**Computed minimum optical phonon frequency, lattice parameter c and band gap for crystals of space group P4_2/mnm that contain oxygen**

For 8 crystals of space group P4_2/mnm that contain oxygen, the minimum optical phonon frequency, lattice parameter c and band gap were calculated with LDA, using VASP 6.6.1, and are collected in the table.

```
crystal,min. optical phonon at Γ (cm⁻¹),c (Å),band gap (eV)
CdO,26.00,3.62,0.0
ZnO,47.88,3.21,0.8
SnO2,101.39,3.20,1.1
TiO2,110.53,2.92,1.8
MgO,103.74,3.25,3.5
HfO2,97.70,3.18,3.9
SiO2,216.39,2.67,5.7
BeO,181.12,2.67,7.4
```

The minimum optical phonon frequency ranges from 26.00 cm⁻¹ for CdO to 216.39 cm⁻¹ for SiO2. In general, the minimum optical phonon frequency is lower where the lattice parameter c is larger. One exception is given by MgO and HfO2, with values of lattice parameter c of 3.25 Å and 3.18 Å and values of minimum optical phonon frequency of 103.74 cm⁻¹ and 97.70 cm⁻¹. Here the crystal with the larger lattice parameter c, MgO, has the higher minimum optical phonon frequency.